Using CP2K and LDA, we obtained the Fermi velocity and density of states near the Fermi level of 6 crystals that contain molybdenum, listed in the table that follows. All structures were taken from an earlier relaxation with r2SCAN. The mean atomic mass in the table is not a calculated quantity. It follows directly from the chemical formula.

| crystal | structure | mean Fermi velocity (×10⁵ m/s) | DOS within 0.2 eV of the Fermi level (states/eV per atom) | mean atomic mass (u) |
|---|---|---|---|---|
| NaMoO2 | R-3m | 6.336 | 0.27 | 37.73 |
| MoB2 | P6/mmm | 6.489 | 0.49 | 39.19 |
| MoSiC | I4mm | 4.645 | 0.63 | 45.35 |
| TiMoSiC | R3m | 3.395 | 0.77 | 45.98 |
| ZrMoCN | R3m | 4.906 | 0.38 | 53.30 |
| MoN | WC type | 6.265 | 0.55 | 54.98 |

The Fermi velocity and the density of states near the Fermi level largely run against each other here: a higher Fermi velocity usually comes with a lower density of states near the Fermi level. The trend does not hold for MoB2 and NaMoO2. Although the Fermi velocity of MoB2 is higher (6.489 ×10⁵ m/s versus 6.336 ×10⁵ m/s), its density of states near the Fermi level (0.49 states/eV per atom) is higher than that of NaMoO2 (0.27 states/eV per atom). The Fermi velocity is highest for MoB2 (6.489 ×10⁵ m/s) and lowest for TiMoSiC (3.395 ×10⁵ m/s). With a nearly equal Fermi velocity (6.336 ×10⁵ m/s versus 6.265 ×10⁵ m/s), NaMoO2 and MoN still have a markedly different density of states near the Fermi level, 0.27 states/eV per atom versus 0.55 states/eV per atom.